### Overview of point defects in crystals that contain thallium with calculated outward shift of the neighbours, maximum shift of a host atom and gap between filled and empty levels

Below are 10 point defects in crystals that contain thallium, each with its outward shift of the neighbours, maximum shift of a host atom and gap between filled and empty levels as calculated with PBE in the unnamed plane-wave code.

```
crystal      crystal structure                                                               defect  mean outward shift of neighbours (Å)  max. shift of a host atom (Å)  gap between filled and empty levels (eV)
Tl3AsSe2S                   Cm                                         As vacancy, cell of 27 atoms                                 -0.68                            1.9                                      0.00
InTlP2S7                    C2                            S vacancy (site 2 of 4), cell of 32 atoms                                 -0.31                            1.1                                      1.63
CsTlSnF6                  P3m1                            F vacancy (1-fold site), cell of 26 atoms                                 -0.27                            0.8                                      0.75
Cs2Tl2Cl3F3                R3m                                         Cl vacancy, cell of 29 atoms                                 -0.12                            1.2                                      0.11
Tl3AsSe3                   R3m                                         Se vacancy, cell of 27 atoms                                 -0.10                            0.5                                      0.41
TlGeI3                    Cmcm                     Ge-on-I antisite (site 2 of 2), cell of 30 atoms                                 -0.08                            0.8                                      0.21
La3Mg3Ga2Tl                 P3                                  Ga-on-Mg antisite, cell of 27 atoms                                 -0.02                            0.1                                      0.00
RbTl5BrCl5                Pmmm                    Br-on-Cl antisite (site 1 of 3), cell of 24 atoms                                  0.07                            0.1                                      2.58
TlI                     I4/mmm  Tl vacancy, +1% biaxial strain in the (001) plane, cell of 31 atoms                                  0.08                            0.1                                      0.00
TlBr                 rock salt                                         Tl vacancy, cell of 31 atoms                                  0.08                            0.1                                      0.00
```

Where the maximum shift of a host atom is larger, the outward shift of the neighbours is mostly smaller. The tendency does not hold between the Cl vacancy in Cs2Tl2Cl3F3 and the S vacancy in InTlP2S7: the maximum shift of a host atom is 1.2 Å for the Cl vacancy in Cs2Tl2Cl3F3 and 1.1 Å for the S vacancy in InTlP2S7, but the outward shift of the neighbours is -0.12 Å for the Cl vacancy in Cs2Tl2Cl3F3 and -0.31 Å for the S vacancy in InTlP2S7, so the Cl vacancy in Cs2Tl2Cl3F3 has the larger outward shift of the neighbours.